Listed: 14 films with (110) faces, with their minimum direct gap, surface energy and electron affinity from r2SCAN+D4 calculations in the unnamed code.

| crystal | crystal structure | film | minimum direct gap (eV) | surface energy (J/m²) | electron affinity (eV) |
|---|---|---|---|---|---|
| MgF2(110) | rutile | 13.1 Å | 7.01 | 0.9 | 2.4 |
| ThSiO4(110) | I4_1/amd | 10.1 Å | 4.74 | 1.4 | 2.5 |
| Mg3ZnO4(110) | P4/mmm | 10.6 Å | 3.57 | 1.2 | 1.8 |
| MgO(110) | rock salt | 7.5 Å | 2.54 | 2.6 | 2.2 |
| AgGaS2(110) | I-42d | 8.2 Å | 2.27 | 0.6 | 4.0 |
| BeTe(110) | zinc blende | 5.9 Å | 2.27 | 0.6 | 4.1 |
| ZnTe(110) | zinc blende | 13.1 Å | 2.19 | 0.4 | 3.2 |
| ZnCdO2(110) | P4/mmm | 6.8 Å | 1.99 | 0.8 | 4.4 |
| Cd2SeS(110) | I-42d | 8.4 Å | 1.94 | 0.5 | 4.2 |
| CdTe(110) | zinc blende | 9.4 Å | 1.88 | 0.3 | 3.7 |
| GaSb(110) | zinc blende | 4.4 Å | 1.56 | 0.6 | 3.8 |
| BP(110) | zinc blende | 8.0 Å | 1.41 | 2.3 | 5.1 |
| Cu2SiS3(110) | Cmc2_1 | 5.4 Å | 1.31 | 0.5 | 4.6 |
| Ag2O3(110) | Fdd2 | 16.2 Å | 0.27 | 1.8 | 6.1 |

The minimum direct gap tends to be smaller where the electron affinity is larger. This does not hold for BeTe(110) and CdTe(110). The electron affinity of BeTe(110), 4.1 eV, exceeds the 3.7 eV of CdTe(110), but the minimum direct gap of BeTe(110) is larger: 2.27 eV against 1.88 eV. Range of the electron affinity: from 1.8 eV for Mg3ZnO4(110) to 6.1 eV for Ag2O3(110). Average electron affinity of the 3 crystals that contain magnesium: 2.1 eV. Of the others: 4.2 eV.